Elastic constant C11, elastic constant C13, elastic constant C12 and shear modulus of crystals of two elements

For 14 crystals of two elements, the elastic constant C11, elastic constant C13, elastic constant C12 and shear modulus were calculated with PBE in the unnamed plane-wave code, and the table gathers the results.

| crystal | structure | C11 (GPa) | C13 (GPa) | C12 (GPa) | shear modulus (GPa) |
|---|---|---|---|---|---|
| CO2 | P4_12_12 | 327.89 | 59.2 | 23.32 | 134.52 |
| CdTe | wurtzite | 53.37 | 22.4 | 28.33 | 12.99 |
| Be12Co | I4/mmm | 332.66 | 31.8 | 28.71 | 102.59 |
| InPb | R-3m | 51.25 | 29.3 | 31.35 | 8.02 |
| Si2Ge | P3m1 | 163.81 | 32.1 | 41.00 | 58.19 |
| Mn2Pd | P-3m1 | 185.93 | 37.7 | 54.78 | 53.12 |
| TiO2 | P3_221 | 96.68 | 65.6 | 56.71 | 14.80 |
| WPb2 | P6_422 | 116.64 | 79.8 | 63.48 | 30.50 |
| Sc3Ru2 | P6_3/m | 132.41 | 81.2 | 79.84 | 30.83 |
| CaPd5 | P6/mmm | 173.60 | 79.9 | 80.36 | 50.75 |
| WO3 | P6/mmm | 373.55 | 31.4 | 86.85 | 113.50 |
| NbC | NiAs type | 536.66 | 176.8 | 167.66 | 134.70 |
| RhRu3 | P-6m2 | 536.31 | 162.7 | 180.02 | 166.73 |
| TaN | WC type | 634.10 | 143.0 | 201.67 | 240.25 |

Of all the crystals listed, TaN has the highest shear modulus (240.25 GPa) and InPb the lowest shear modulus (8.02 GPa). Crystals with a higher elastic constant C11 tend to have a higher shear modulus as well. The rule does not hold for every pair. Be12Co has a higher elastic constant C11 than CO2 (332.66 GPa against 327.89 GPa), yet a lower shear modulus (102.59 GPa against 134.52 GPa).